The table below lists the surface energy and density of states near the Fermi level of 7 films with (110) faces that contain osmium, all calculated with PBEsol in VASP.

```
crystal         crystal structure    film  surface energy (J/m²)  DOS within 0.2 eV of the Fermi level (states/eV per atom)
Al2RhOs(110)              Heusler  12.7 Å                  2.599                                                       0.55
HfOs(110)               CsCl type  11.4 Å                  2.873                                                       0.61
RuOsB4(110)                  Pmm2   4.9 Å                  2.448                                                       0.39
TaAlOs2(110)              Heusler   4.4 Å                  2.918                                                       0.90
Ba2LiOsO6(110)              Fm-3m   8.6 Å                  0.684                                                       0.48
LuYAgOs(110)                F-43m   4.8 Å                  1.264                                                       0.59
BeOs2Si(110)              Heusler   8.1 Å                  2.682                                                       0.73
```

The density of states near the Fermi level ranges from 0.39 states/eV per atom for RuOsB4(110) to 0.90 states/eV per atom for TaAlOs2(110). The surface energy and the density of states near the Fermi level go roughly hand in hand: a higher surface energy usually comes with a higher density of states near the Fermi level.

The trend does not hold for Al2RhOs(110) and LuYAgOs(110). With 2.599 J/m², Al2RhOs(110) has the higher surface energy (against 1.264 J/m² for LuYAgOs(110)), but its density of states near the Fermi level is lower: 0.55 states/eV per atom against 0.59 states/eV per atom. HfOs(110) and TaAlOs2(110) have nearly the same surface energy (2.873 J/m² and 2.918 J/m²), but clearly different values of density of states near the Fermi level, 0.61 states/eV per atom and 0.90 states/eV per atom.